**Crystals of four elements compared by volume per atom and effective hole mass**

The following table gives calculated volume per atom and effective hole mass for 9 crystals of four elements. The calculations used r2SCAN and were carried out in VASP. Do not count the mean atomic mass among the computed results. It is fixed by the formula.

\begin{tabular}{lrrr}
\hline
crystal & volume per atom (Å³) & hole mass (mₑ) & mean atomic mass (u) \\
\hline
YSc2AlN4 (Cmme) & 11.7 & 0.39 & 32.7 \\
Ca6Si2SO (C2/m) & 24.4 & 0.25 & 34.5 \\
Al5SbAsP3 (R3m) & 22.6 & 0.29 & 42.5 \\
ZrHf2TiO8 (Cmmm) & 12.0 & 2.06 & 52.0 \\
ZrSnPb2O6 (Pm) & 14.3 & 0.93 & 72.0 \\
AlGa3Sb2As2 (Amm2) & 25.8 & 0.09 & 78.7 \\
HfMnIrGe (F-43m) & 14.6 & 0.28 & 124.6 \\
Cs2Pb2I5Br (I4/mmm) & 49.4 & 0.16 & 139.5 \\
Pb6Te2Se3S (Cm) & 32.2 & 0.39 & 147.3 \\
\hline
\end{tabular}

The table shows an inverse tendency between volume per atom and effective hole mass. A larger volume per atom mostly comes with a smaller effective hole mass. Pb6Te2Se3S and HfMnIrGe go against this tendency. The volume per atom of Pb6Te2Se3S (32.2 Å³) is larger than that of HfMnIrGe (14.6 Å³), yet its effective hole mass (0.39 mₑ) is larger than the effective hole mass of HfMnIrGe (0.28 mₑ). The effective hole mass spans a range from 0.09 mₑ for AlGa3Sb2As2 up to 2.06 mₑ for ZrHf2TiO8. For the 3 crystals that contain oxygen, the mean effective hole mass comes to 1.08 mₑ. For all others it comes to 0.27 mₑ.